Maximum zone-centre phonon frequency without LO shift, density, lattice parameter b and band gap of crystals of space group Pm that contain silicon

For 10 crystals of space group Pm that contain silicon, the maximum zone-centre phonon frequency without LO shift, density, lattice parameter b and band gap given here were calculated with PBEsol, using VASP 6.6.1.

\begin{tabular}{lrrrr}
\hline
crystal & max. phonon at Γ, no LO shift (cm⁻¹) & density (g/cm³) & b (Å) & band gap (eV) \\
\hline
Si4GeSnN8 & 1052.7 & 4.245 & 3.02 & 2.7 \\
Si7PbC8 & 926.1 & 4.645 & 3.15 & 0.8 \\
Si7SnC8 & 907.6 & 3.889 & 3.14 & 1.4 \\
SiGeSn2O8 & 836.1 & 6.218 & 3.02 & 1.5 \\
Si7Ge & 497.0 & 2.749 & 3.85 & 0.2 \\
Co2NiPtSi4 & 458.7 & 8.112 & 3.29 & 0.0 \\
NiPd2PtSi4 & 423.8 & 8.603 & 3.46 & 0.0 \\
PdPt2IrSi4 & 423.4 & 11.415 & 3.55 & 0.0 \\
ZrNiPt2Si4 & 408.9 & 8.902 & 3.57 & 0.0 \\
NiPt3Si3Ge & 390.8 & 11.457 & 3.56 & 0.0 \\
\hline
\end{tabular}

Crystals with a larger band gap tend, on the whole, to have a higher maximum zone-centre phonon frequency without LO shift as well. SiGeSn2O8 and Si7PbC8 illustrate that the relation is not strict: SiGeSn2O8 has the larger band gap of the two (1.5 eV against 0.8 eV), yet the lower maximum zone-centre phonon frequency without LO shift (836.1 cm⁻¹ against 926.1 cm⁻¹).